## Comparing elastic constant C11, formation energy and elastic constant C12 across crystals that contain barium

We used VASP with PBEsol to calculate the elastic constant C11, formation energy and elastic constant C12 of 6 crystals that contain barium. The table shows what came out.

| crystal | structure | C11 (GPa) | formation energy (eV/atom) | C12 (GPa) |
|---|---|---|---|---|
| Ba3HfSn2O9 | P-3m1 | 290.39 | −2.722 | 93 |
| BaCaLi2Bi2 | P-3m1 | 73.29 | −0.874 | 14 |
| BaNb2PbO6 | Fm-3m | 350.59 | −2.560 | 112 |
| BaMgC2O6 | R-3m | 198.66 | −2.253 | 66 |
| BaICl | half-Heusler | 42.76 | −2.218 | 17 |
| BaCrO3 | cubic perovskite | 244.54 | −2.437 | 151 |

Most of the time, the crystals whose elastic constant C11 is higher are the ones whose formation energy is lower. One case that goes against this is BaCaLi2Bi2 compared with BaICl. With an elastic constant C11 of 73.29 GPa against 42.76 GPa, BaCaLi2Bi2 has the higher elastic constant C11, but its formation energy of −0.874 eV/atom is higher than the −2.218 eV/atom of BaICl. Looking at the formation energy, the two ends are BaCaLi2Bi2 (−0.874 eV/atom) and Ba3HfSn2O9 (−2.722 eV/atom).